The table lists the formation energy and net spin moment per atom outside the frozen 4f shells of 7 crystals of space group P6_3/mmc, calculated with PBE in VASP 6.6.1.

```
crystal     formation energy (eV/atom)  net moment per atom, without frozen 4f (μB)
Pr2CrSbAs                       -0.767                                         0.88
Dy2FeSn3                        -0.323                                         0.32
TmCr5Cd                          0.330                                         0.13
Tm2Ga3Co                        -0.528                                         0.05
Sm3Co7C2                        -0.149                                         0.01
Dy3Ni7B2                        -0.514                                         0.00
Tb2HoNi7B2                      -0.507                                         0.00
```

The data give no indication of a systematic dependence of the formation energy on the net spin moment per atom outside the frozen 4f shells. The highest formation energy in the table is found for TmCr5Cd, with 0.330 eV/atom. The lowest formation energy is that of Pr2CrSbAs, with -0.767 eV/atom.